### Calculated values for sheets that contain tellurium, energy above the bulk and layer spacing

For 13 sheets that contain tellurium we calculated the energy above the bulk and layer spacing with optB88-vdW, using CP2K 2026.2. The results are collected in the table below.

```
crystal	form	energy above the bulk (J/m²)	layer spacing (Å)
GeSb2Te2S2	2 layers	0.86	13.4001
WTeS	2 layers	0.59	6.7752
ZrNbTe2S2	2 layers	0.45	6.5860
GeBiSbTe4	2 layers	0.43	14.4011
BiSbTeSe2	2 layers	0.41	9.9106
WTe2	3 layers	0.40	7.2150
TaPtTe2Se2	2 layers	0.40	6.6032
CaSiTe3	2 layers	0.38	10.9267
ZrHfTe2Se2	2 layers	0.37	6.6549
MoTe2	2 layers	0.37	7.2319
PbBi2Te4	2 layers	0.36	14.4074
BiSbTe2Se	2 layers	0.36	10.2956
GaTe	2 layers	0.30	8.6508
```

No clear trend links energy above the bulk to layer spacing in this set of crystals. The largest layer spacing in the table belongs to PbBi2Te4, and the smallest layer spacing belongs to ZrNbTe2S2. Splitting the table by whether the crystals contain bismuth gives a mean layer spacing of 12.2537 Å for those 4 crystals and 8.2271 Å for the rest.